This brief covers 8 crystals that contain gallium. For each, it gives band gap and formation energy. The values come from r2SCAN+D3(BJ) calculations run in the unnamed plane-wave code.

```
crystal        structure  band gap (eV)  formation energy (eV/atom)
Ga2PN               Amm2           0.00                      0.0381
Ga2TeSe2            R-3m           0.00                     -0.4154
Ga2CdSb2            Cmmm           0.00                      0.1978
Ga5AsP4             Imm2           1.68                     -0.5038
Ga2CuAgTe2Se2         C2           0.64                     -0.3972
Ga2TeSe            P-6m2           0.63                     -0.5192
Ga3PN2              Amm2           0.00                     -0.0244
Ga2Se2S3            C2/m           1.36                     -0.4980
```

The trend is negative. A higher formation energy usually comes with a smaller band gap. Ga2Se2S3 and Ga2TeSe form an exception. Ga2Se2S3 has a higher formation energy (-0.4980 eV/atom against -0.5192 eV/atom). Its band gap is larger all the same (1.36 eV against 0.63 eV).